Below are electron affinity, minimum direct gap and ionisation energy for 11 sheets that contain hafnium. Every value comes from LDA calculations done in GPAW 26.7.0. Structures were relaxed beforehand with PBE+D3(BJ).

```
crystal              form  electron affinity (eV)  minimum direct gap (eV)  ionisation energy (eV)
HfO2         single layer                    3.74                     4.90                   8.425
HfSnS4       single layer                    6.58                     0.84                   6.680
ZrHf3S8          2 layers                    5.64                     0.86                   6.503
ZrHf2S6          4 layers                    5.61                     1.44                   6.470
Hf3TiS8          2 layers                    5.83                     0.51                   6.337
Hf2TiS6      single layer                    5.85                     0.44                   6.280
HfSe2            2 layers                    5.89                     0.95                   6.276
Hf4Se3S5         3 layers                    5.55                     0.53                   6.083
Zr2Hf2Se3S5      2 layers                    5.65                     0.42                   6.020
HfSeS            4 layers                    5.45                     1.37                   5.894
LiHf2CuSe5       2 layers                    4.56                     0.26                   4.816
```

Of all entries, HfSnS4 comes out with the largest electron affinity (6.58 eV) and HfO2 with the smallest electron affinity (3.74 eV). Knowing the electron affinity of a crystal here says little about its minimum direct gap.